**Band gap and formation energy of crystals that contain scandium: calculated values**

This table holds calculated band gap and formation energy for 11 crystals that contain scandium. The calculations used PBEsol and were run in GPAW 26.7.0. The mean atomic mass in the table is not a result of the calculations. It follows from the formula of each crystal. Band gaps calculated with PBEsol are usually smaller than measured ones.

| crystal | structure | mean atomic mass (u) | band gap (eV) | formation energy (eV/atom) |
|---|---|---|---|---|
| LaY2ScO6 | Cm | 45.8 | 3.726 | -3.5135 |
| CsScCl4 | R-3m | 53.3 | 2.775 | -2.0230 |
| ScAlN2 | Fd-3m | 25.0 | 0.754 | -1.6356 |
| ScZn4 | I4/mmm | 61.3 | 0.000 | -0.2119 |
| ScZrPt4 | F-43m | 152.8 | 0.000 | -0.8783 |
| ScPb2AsS6 | Fm-3m | 72.7 | 0.000 | -0.4026 |
| ScTaPd6 | P4/mmm | 108.1 | 0.000 | -0.7107 |
| ScHfB2 | Pmc2_1 | 61.3 | 0.000 | -0.6413 |
| MgSc3 | Imm2 | 39.8 | 0.000 | 0.0214 |
| Sc3B5As8 | Pm | 49.3 | 0.000 | -0.2081 |
| LuScBiP | P2_1/m | 115.0 | 0.000 | -1.1334 |

In this set, MgSc3 has the highest formation energy and LaY2ScO6 the lowest formation energy, with values of 0.0214 eV/atom and -3.5135 eV/atom. Crystals with a larger band gap mostly have a lower formation energy.